Here we have 15 crystals that contain indium, and the table gives their minimum optical phonon frequency and c-axis lattice thermal conductivity at 300 K as we calculate them with r2SCAN in VASP.

| crystal | min. optical phonon at Γ (cm⁻¹) | c-axis lattice thermal conductivity at 300 K (W/(m K)) |
|---|---|---|
| ScInN2 (I4_1/amd) | 146.1 | 13.7 |
| YInN2 (I4_1/amd) | 120.2 | 9.9 |
| LuInN2 (I4_1/amd) | 117.7 | 13.8 |
| Y3Sc2InN6 (P-3m1) | 77.6 | 7.9 |
| MgIn2Se4 (I-42m) | 65.6 | 4.7 |
| AlInAsP (R3m) | 65.1 | 33.6 |
| Al3InSb4 (I-42m) | 60.0 | 19.8 |
| AlInAs2 (R3m) | 59.5 | 20.6 |
| AlGaIn2As4 (P-4m2) | 53.8 | 16.0 |
| Ga2InSb2As (I-4m2) | 41.1 | 8.7 |
| AlIn2Sb3 (P3m1) | 36.2 | 11.6 |
| Ga2InSbAs2 (P3m1) | 35.6 | 8.6 |
| In2SbAs (P3m1) | 35.3 | 11.4 |
| AlInBi2 (R3m) | 28.9 | 7.4 |
| GaInAg2O4 (P-3m1) | 13.3 | 18.2 |

If we scan the c-axis lattice thermal conductivity at 300 K column, AlInAsP comes out on top and MgIn2Se4 ends up at the bottom. C-axis lattice thermal conductivity at 300 K goes up and down with no clear relation to minimum optical phonon frequency in these crystals. The 6 crystals that contain aluminium have a mean c-axis lattice thermal conductivity at 300 K of 18.2 W/(m K), and the others have one of 10.8 W/(m K). For MgIn2Se4 we find a minimum optical phonon frequency of 65.6 cm⁻¹ and a c-axis lattice thermal conductivity at 300 K of 4.7 W/(m K). For AlInAsP the minimum optical phonon frequency is about the same, 65.1 cm⁻¹, but the c-axis lattice thermal conductivity at 300 K is clearly different, 33.6 W/(m K).